## Densities of states at the Fermi level for a set of crystals that contain yttrium

Given: the densities of states at the Fermi level of 8 crystals that contain yttrium, as calculated with PBEsol in Quantum ESPRESSO 7.5. Only the mean atomic mass is taken from the formula. The calculations do not supply it.

| crystal | DOS at the Fermi level (states/eV per atom) | mean atomic mass (u) |
|---|---|---|
| YInN2 (P4/mmm) | 0.0 | 57.94 |
| YB6 (Pm-3m) | 0.1 | 21.97 |
| YAl2Si2 (P-3m1) | 0.3 | 39.81 |
| YAlInP3 (I4mm) | 0.4 | 53.94 |
| YAlInAs3 (I4mm) | 0.4 | 75.91 |
| YAlInSb3 (I4mm) | 0.5 | 99.33 |
| LaYPt4Si4 (P4mm) | 0.5 | 112.05 |
| YZr3HfAlN2 (P3m1) | 0.6 | 74.51 |

YZr3HfAlN2 has the highest density of states at the Fermi level in the table, 0.6 states/eV per atom. YInN2 has the lowest density of states at the Fermi level, 0.0 states/eV per atom. As a tendency, the mean atomic mass is higher where the density of states at the Fermi level is higher. The tendency does not hold for YAl2Si2 against YInN2. With a density of states at the Fermi level of 0.3 states/eV per atom against 0.0 states/eV per atom, YAl2Si2 still has a mean atomic mass of 39.81 u, which is lower than the 57.94 u of YInN2. Those that contain aluminium, 5 in all, average 0.4 states/eV per atom in density of states at the Fermi level. The remaining crystals average 0.2 states/eV per atom.